Calculated lattice parameter c, volume per atom and minimum direct gap of crystals of space group R3

We begin with a table of 6 crystals of space group R3. It shows the lattice parameter c, volume per atom and minimum direct gap of each crystal, calculated in GPAW with r2SCAN+D3(BJ).

| crystal | c (Å) | volume per atom (Å³) | minimum direct gap (eV) |
|---|---|---|---|
| SnPbI6 | 20.14 | 42.284 | 1.0 |
| CdGeBr6 | 18.35 | 29.363 | 1.8 |
| Hf3Se5S | 18.42 | 24.611 | 1.6 |
| ScAlCl6 | 17.31 | 23.563 | 4.3 |
| Hf3SeS5 | 17.78 | 22.752 | 1.8 |
| InBN2 | 19.41 | 12.154 | 0.4 |

The lattice parameter c ranges from 17.31 Å for ScAlCl6 to 20.14 Å for SnPbI6. Broadly speaking, the lattice parameter c decreases as the minimum direct gap increases in this set, so that a larger minimum direct gap generally means a smaller lattice parameter c. The trend does not hold for SnPbI6 and InBN2. Although the minimum direct gap of SnPbI6 is larger (1.0 eV compared with 0.4 eV), its lattice parameter c of 20.14 Å is larger than the 19.41 Å of InBN2.